## Crystals that contain silicon: calculated volume per atom, minimum optical phonon frequency and density

In the table that follows, each of 11 crystals that contain silicon is listed with its volume per atom, minimum optical phonon frequency and density, as calculated in VASP with PBE.

<table>
<tr><th>crystal</th><th>structure</th><th>volume per atom (Å³)</th><th>min. optical phonon at Γ (cm⁻¹)</th><th>density (g/cm³)</th></tr>
<tr><td>NiSi</td><td>Pmmn</td><td>11.71</td><td>174</td><td>6.154</td></tr>
<tr><td>VSi2</td><td>Fddd</td><td>12.78</td><td>197</td><td>4.638</td></tr>
<tr><td>VCoSi</td><td>half-Heusler</td><td>13.25</td><td>296</td><td>5.765</td></tr>
<tr><td>NiSi2</td><td>fluorite</td><td>13.48</td><td>297</td><td>4.716</td></tr>
<tr><td>MoSi2</td><td>P6_422</td><td>13.55</td><td>191</td><td>6.216</td></tr>
<tr><td>LaFe3Si2</td><td>P6/mmm</td><td>14.94</td><td>83</td><td>6.716</td></tr>
<tr><td>TiSi2O6</td><td>C222</td><td>16.01</td><td>−48</td><td>2.306</td></tr>
<tr><td>TaWSi2</td><td>P4/mmm</td><td>16.45</td><td>−84</td><td>10.623</td></tr>
<tr><td>LaRu3Si2</td><td>P6/mmm</td><td>16.85</td><td>37</td><td>8.183</td></tr>
<tr><td>Si5Ge</td><td>Pmma</td><td>20.91</td><td>86</td><td>2.820</td></tr>
<tr><td>SiPb3</td><td>P3m1</td><td>36.93</td><td>11</td><td>7.303</td></tr>
</table>

Of all the crystals in the table, NiSi2 has the highest minimum optical phonon frequency, 297 cm⁻¹, and TaWSi2 the lowest, −84 cm⁻¹. If we order the crystals by minimum optical phonon frequency, the volume per atom mostly decreases along the list, so a higher minimum optical phonon frequency tends to come with a smaller volume per atom. A case that runs against it is NiSi2, whose minimum optical phonon frequency of 297 cm⁻¹ exceeds the 174 cm⁻¹ of NiSi, while its volume per atom of 13.48 Å³ is larger than the value for NiSi, 11.71 Å³. With PBE, volumes tend to come out slightly larger than measured, and densities accordingly slightly too low. Before reading the table further, recall the convention used for phonon frequencies. A negative value stands for an imaginary frequency, so any crystal showing one cannot be stable in the structure that was computed.